Crystals that contain silicon compared by band gaps

Below are 6 crystals that contain silicon. The band gaps shown for them are LDA results from FLEUR MaX-R8.1. The structures were relaxed beforehand. That was done with r2SCAN+rVV10. The mean atomic mass is given by the composition. The calculations do not produce it.

| crystal | structure | band gap (eV) | mean atomic mass (u) |
|---|---|---|---|
| SiTe2 | CdI2 type | 0.000 | 94 |
| SiC | P6_3/mmc | 0.987 | 20 |
| SiTe | Cmc2_1 | 0.282 | 78 |
| ZnSiN2 | P-6m2 | 0.000 | 30 |
| SiC | P-6m2 | 1.768 | 20 |
| SiGeC | P-3m1 | 0.000 | 38 |

The band gap and the mean atomic mass tend to go opposite ways. A larger band gap usually comes with a lower mean atomic mass. There can be exceptions. SiTe and ZnSiN2 break the pattern. The band gap of SiTe is larger: 0.282 eV against 0.000 eV. But its mean atomic mass is higher: 78 u against 30 u. Look at the 3 crystals that contain carbon. On average their band gap is 0.918 eV. For the rest it is 0.094 eV.